### C-axis Drude plasma energy and density of states near the Fermi level across a set of crystals that contain titanium

Each row of the table is one of 12 crystals that contain titanium, and the columns give the c-axis Drude plasma energy and density of states near the Fermi level. These values were obtained by calculation with r2SCAN in the unnamed code.

```
crystal	c-axis Drude plasma energy (eV)	DOS within 0.2 eV of the Fermi level (states/eV per atom)
HfTiSi2 (P4/mmm)	2.2	0.24
TiTa2C3 (I4/mmm)	6.7	0.30
ZrHfTiN3 (I4mm)	3.9	0.33
TiTaVC2 (R3m)	2.7	0.37
TiCuRuW (P4mm)	2.2	0.39
TiGeSb (P4/nmm)	2.3	0.41
TiVGe (P4/nmm)	2.8	0.53
TiGa2Ag (I-4m2)	5.9	0.66
TiTa2CN2 (P-6m2)	3.4	0.69
Ti2S (P6_3/mmc)	2.0	0.69
Ti2CuAg (P3m1)	1.8	0.74
Ti3Mo2 (R-3m)	4.7	1.18
```

For density of states near the Fermi level, the table runs from 0.24 states/eV per atom for HfTiSi2 up to 1.18 states/eV per atom for Ti3Mo2. For c-axis Drude plasma energy and density of states near the Fermi level, this table shows no clear relation.